## Degrees of spin polarisation near the Fermi level of crystals of three elements

Below are 8 crystals of three elements with their degrees of spin polarisation near the Fermi level. The values come from calculations with PBEsol, run in CP2K. The column for mean atomic mass follows directly from each formula.

| crystal | structure | mean atomic mass (u) | degree of spin polarisation (%) |
|---|---|---|---|
| Mg4VN4 | P-43m | 23 | 99.98 |
| Mn3BN3 | P4/mmm | 31 | 0.92 |
| SrRuO3 | cubic perovskite | 47 | 8.52 |
| Mn2GaB | Pmn2_1 | 48 | 16.08 |
| CrPbO4 | Cmmm | 54 | 99.18 |
| Ta2CrN3 | P-62m | 76 | 60.66 |
| FeRu2Sn | Heusler | 94 | 63.94 |
| Ru3Pb2Se2 | R-3m | 125 | 33.96 |

The mean atomic mass and the degree of spin polarisation near the Fermi level show no clear relation in this table. The degree of spin polarisation near the Fermi level ranges from 0.92 % for Mn3BN3 to 99.98 % for Mg4VN4.